Density, mean nearest-neighbour distance and density of states near the Fermi level of crystals that contain titanium

We calculated the density, mean nearest-neighbour distance and density of states near the Fermi level of 14 crystals that contain titanium with PBEsol, using VASP, and collected the results in the table.

| crystal | structure | density (g/cm³) | mean nearest-neighbour distance (Å) | DOS within 0.2 eV of the Fermi level (states/eV per atom) |
|---|---|---|---|---|
| TiAl2 | Pmmn | 3.5 | 2.79 | 0.72 |
| Ti2SeS | Pmc2_1 | 5.4 | 2.45 | 0.53 |
| Ti2NiCN2 | P3m1 | 5.5 | 1.98 | 0.51 |
| TiNbAl3Ni3 | R3m | 6.1 | 2.46 | 0.35 |
| Ti3In | Cu3Au type | 6.2 | 2.90 | 1.05 |
| Ti2SiGe3 | C2 | 6.3 | 2.59 | 0.36 |
| Ti3Cu4 | I4/mmm | 7.0 | 2.56 | 0.52 |
| TiTaNb2Si4 | Pmm2 | 7.1 | 2.60 | 0.45 |
| LaTi2BiO6 | P4/mmm | 7.4 | 2.11 | 0.61 |
| GdTiGe | I4/mmm | 7.4 | 2.80 | 0.88 |
| Zr2HfTi2N5 | R3m | 8.1 | 2.19 | 0.36 |
| TiBi | rock salt | 9.3 | 2.84 | 1.27 |
| TiRh7 | Fm-3m | 11.7 | 2.68 | 0.86 |
| TiIr4Mo | F-43m | 16.4 | 2.68 | 1.30 |

- Crystals with a higher density of states near the Fermi level mostly have a larger mean nearest-neighbour distance as well.
- One pair that goes against it is LaTi2BiO6 (density of states near the Fermi level 0.61 states/eV per atom, mean nearest-neighbour distance 2.11 Å) and Ti2SiGe3 (density of states near the Fermi level 0.36 states/eV per atom, mean nearest-neighbour distance 2.59 Å). LaTi2BiO6 has the higher density of states near the Fermi level, yet its mean nearest-neighbour distance is smaller.
- Ti2NiCN2 and TiNbAl3Ni3 also break the trend. Of the two, Ti2NiCN2 has the higher density of states near the Fermi level, 0.51 states/eV per atom compared with 0.35 states/eV per atom, yet its mean nearest-neighbour distance, 1.98 Å, is smaller than that of TiNbAl3Ni3, 2.46 Å.
- With 0.51 states/eV per atom and 0.52 states/eV per atom, Ti2NiCN2 and Ti3Cu4 are close in density of states near the Fermi level, yet their mean nearest-neighbour distance is quite different, 1.98 Å and 2.56 Å.